Maximum atomic spin moment and band gap for a set of crystals that contain bismuth

Below are the maximum atomic spin moment and band gap for 7 crystals that contain bismuth, calculated with LDA as implemented in FLEUR. The crystal structures were relaxed beforehand with rev-vdW-DF2. The mean atomic mass given in the table is derived from the formula alone.

```
crystal             mean atomic mass (u)  max. spin moment of an atom (μB)  band gap (eV)
Mn2BiP2 (P6_3/mmc)                  76.2                               2.1            0.0
FeBi2Se4 (R-3m)                    112.8                               3.3            0.0
MoBiF (P-6m2)                      108.0                               1.5            0.0
MnBi2Se4 (R-3m)                    112.7                               4.3            0.4
MnBi2Te4 (R-3m)                    140.5                               4.2            0.2
MnBi2S4 (R-3m)                      85.9                               4.3            0.6
Cr2BiIBr2 (Pmm2)                    99.9                               3.2            0.0
```

The 4 crystals that contain manganese have a mean maximum atomic spin moment of 3.7 μB, against 2.7 μB for the rest. On the whole, a larger maximum atomic spin moment goes along with a larger band gap in this set.

As is usual for LDA, the calculated band gaps are likely smaller than the measured ones.